**Crystals of space group Pm that contain carbon: calculated Debye temperature, Poisson's ratio and volume per atom**

We computed the Debye temperature, Poisson's ratio and volume per atom of 17 crystals of space group Pm that contain carbon with PET-MAD-S 1.6 in UPET. The values are listed below.

```
crystal       elastic Debye temperature (K)  Poisson's ratio  volume per atom (Å³)
Si5Ge5SnC                             401.1            0.255                  20.3
Si4Ge2SnC                             431.8            0.242                  19.5
Si6Ge4SnPbC4                          423.8            0.270                  16.8
Si4GeSnC2                             520.8            0.246                  16.2
Ga5In3C6                              405.2            0.283                  14.5
ZrHf3SiCN2                            455.2            0.256                  13.8
Ta8CN7                                336.5            0.363                  13.1
TiTa2VC2                              460.9            0.276                  12.9
TiTaVWC2                              449.2            0.305                  12.4
HfSiC2                                496.4            0.275                  12.4
NbSiC2                                632.4            0.295                  12.3
TiVW2C2                               442.7            0.327                  12.1
WSiC2                                 482.3            0.330                  11.6
Si5SnC6                               909.2            0.184                  11.2
NbW2CN2                               497.2            0.294                  11.2
Si7SnC8                               948.0            0.186                  11.0
SiC3N4                               1334.1            0.185                   7.4
```

In most cases, a higher Debye temperature goes together with a smaller volume per atom. Si4GeSnC2 is an exception to this trend: its Debye temperature is higher than that of TiVW2C2 (520.8 K against 442.7 K), yet its volume per atom is larger (16.2 Å³ against 12.1 Å³). The Debye temperature hardly distinguishes Si5Ge5SnC (401.1 K) from Ga5In3C6 (405.2 K), but the volume per atom does: 20.3 Å³ against 14.5 Å³. The volume per atom is largest for Si5Ge5SnC (20.3 Å³) and smallest for SiC3N4 (7.4 Å³).